This brief covers 19 titanium vacancies in crystals that contain silicon. For each, it gives density of states near the Fermi level and defect formation energy. The values come from PBEsol calculations run in the unnamed plane-wave code.

```
crystal      crystal structure                                                                               defect  DOS within 0.4 eV of the Fermi level (states/eV per atom)  defect formation energy (eV)
HfTiSi4                   F222                                                         Ti vacancy, cell of 35 atoms                                                      0.380                         4.363
TiTaSi4                   F222                                                         Ti vacancy, cell of 35 atoms                                                      0.302                         4.033
Ti4Ni3IrSi4                 Pm                           Ti vacancy (next to 2 Ir, 4 Ni and 5 Si), cell of 23 atoms                                                      0.703                         3.913
Ti2Si3Ge                    C2                                 Ti vacancy (next to 2 Ge and 8 Si), cell of 35 atoms                                                      0.408                         3.826
ZrTiSi2                 Pmc2_1                                                         Ti vacancy, cell of 31 atoms                                                      0.441                         3.615
HfTi7Si8                    Pm                                           Ti vacancy (site 1 of 7), cell of 31 atoms                                                      0.471                         3.593
Zr2HfTiSi4                  Pm                                                         Ti vacancy, cell of 31 atoms                                                      0.399                         3.546
ZrHf3Ti4Si8                 Pm                                           Ti vacancy (site 1 of 4), cell of 31 atoms                                                      0.439                         3.520
Zr3Ti3SiGe2              P-62m                                                         Ti vacancy, cell of 26 atoms                                                      0.864                         3.199
TiTaSi2                  P-6m2                                                         Ti vacancy, cell of 35 atoms                                                      0.584                         3.097
ZrTiSi4                   Amm2                                                         Ti vacancy, cell of 29 atoms                                                      0.255                         2.983
Ti2SiGe                 P2_1/m                                           Ti vacancy (site 4 of 4), cell of 31 atoms                                                      0.489                         2.621
Ti3MoSi4                  Pmmm  Ti vacancy (site 3 of 3), −1.5% biaxial strain in the (010) plane, cell of 31 atoms                                                      0.593                         2.013
Ti3PtSi4                    Pm                                           Ti vacancy (site 2 of 3), cell of 31 atoms                                                      0.558                         1.905
Ti3NbSi4                  Pmmm                                 Ti vacancy (next to 8 Si and 4 Ti), cell of 31 atoms                                                      0.614                         1.871
TiSi                      Pnma                                                         Ti vacancy, cell of 31 atoms                                                      0.484                         1.798
TiPdSi2                 Pmc2_1                                                         Ti vacancy, cell of 31 atoms                                                      0.469                         1.698
Ti8Si7Ge                  Pmmm                                           Ti vacancy (site 2 of 4), cell of 31 atoms                                                      0.630                         1.678
TiSi2                     Cmcm                                                         Ti vacancy, cell of 29 atoms                                                      0.285                         0.991
```

Knowing the density of states near the Fermi level of a crystal here says little about its defect formation energy. The Ti vacancy in HfTiSi4 has the highest defect formation energy in the table: 4.363 eV. The Ti vacancy in TiSi2 has the lowest: 0.991 eV.